The table below lists the outward shift of the neighbours and defect formation energy of 7 point defects in crystals that contain selenium. I calculated all values with PET-OMat-S in UPET.

| crystal | crystal structure | defect | mean outward shift of neighbours (Å) | defect formation energy (eV) |
|---|---|---|---|---|
| Zn4SeS3 | Amm2 | Zn vacancy (next to 2 S and 2 Se), cell of 47 atoms | −0.159 | 3.05 |
| Pb2SeS | P4/mmm | S vacancy, cell of 31 atoms | −0.087 | 2.12 |
| Pb2TeSe | C2/m | Se-on-Pb antisite (site 1 of 2), cell of 36 atoms | −0.007 | 1.93 |
| PtSe2 | – | Se vacancy, sheet, cell of 35 atoms | 0.008 | 1.22 |
| Mg3ZnSe4 | R-3m | Mg vacancy (site 1 of 2), cell of 31 atoms | 0.041 | 3.65 |
| Pb7Se2S5 | C2/m | Pb vacancy (site 2 of 4), cell of 27 atoms | 0.155 | 1.90 |
| GaSe | – | Se-on-Ga antisite, sheet, cell of 36 atoms | 0.224 | 3.92 |

Knowing the outward shift of the neighbours of a crystal in this table tells me little about its defect formation energy.